**A look at density and band gap in crystals of space group Cm that contain sulfur**

The following table brings together 8 crystals of space group Cm that contain sulfur, with density and band gap for each, as calculated with GFN1-xTB in the program tblite 0.8.0.

| crystal | density (g/cm³) | band gap (eV) |
|---|---|---|
| ZrMo2S6 | 4.648 | 0.00 |
| TaW3S8 | 8.249 | 0.00 |
| NbW3SeS7 | 7.705 | 0.00 |
| W2Se3S | 9.658 | 1.41 |
| NbWMoS6 | 6.251 | 0.00 |
| W4Se5S3 | 9.373 | 1.47 |
| W2MoSe3S3 | 8.152 | 1.40 |
| W4Se7S | 9.827 | 1.37 |

The 5 crystals in the table that contain selenium have a mean band gap of 1.13 eV, compared with 0.00 eV for the rest. There is a general trend linking the two properties. Crystals whose band gap is larger mostly have a density that is higher too. Not every crystal follows suit. Although W4Se5S3 exceeds W4Se7S in band gap, with 1.47 eV against 1.37 eV, its density of 9.373 g/cm³ is lower than that of W4Se7S, which is 9.827 g/cm³.